**Maximum zone-centre phonon frequency without LO shift, shear modulus and Debye temperature for a set of crystals of three elements**

The table lists the maximum zone-centre phonon frequency without LO shift, shear modulus and Debye temperature of 10 crystals of three elements, calculated with EAM in LAMMPS.

| crystal | structure | max. phonon at Γ, no LO shift (cm⁻¹) | shear modulus (GPa) | elastic Debye temperature (K) |
|---|---|---|---|---|
| CoCuAg2 | P2/m | 232 | 42.8 | 289 |
| Co2AgPd | P2/m | 258 | 57.1 | 333 |
| Fe12PdPt3 | I4/mmm | 265 | 40.0 | 271 |
| TiFe2Mo | P4/mmm | 270 | 75.6 | 435 |
| Fe2Co3Pd3 | P4mm | 280 | 53.5 | 334 |
| Fe2Ni3Pt3 | P4mm | 285 | 53.0 | 275 |
| Fe5Ni4Pt | Pmmm | 291 | 48.9 | 324 |
| Ta2Co9Mo | R3m | 296 | 55.5 | 324 |
| Co3CuAg2 | P3m1 | 298 | 41.9 | 298 |
| TiCo2Ag | P-6m2 | 302 | 46.9 | 335 |

At 435 K, the Debye temperature of TiFe2Mo is the highest. At 271 K, that of Fe12PdPt3 is the lowest. Where the shear modulus is higher, the Debye temperature tends to be higher as well. The tendency does not hold for Ta2Co9Mo against TiCo2Ag. With a shear modulus of 55.5 GPa against 46.9 GPa, Ta2Co9Mo still has a Debye temperature of 324 K, which is lower than the 335 K of TiCo2Ag. For the 3 crystals that contain platinum, the mean Debye temperature is 290 K. For the rest it is 335 K.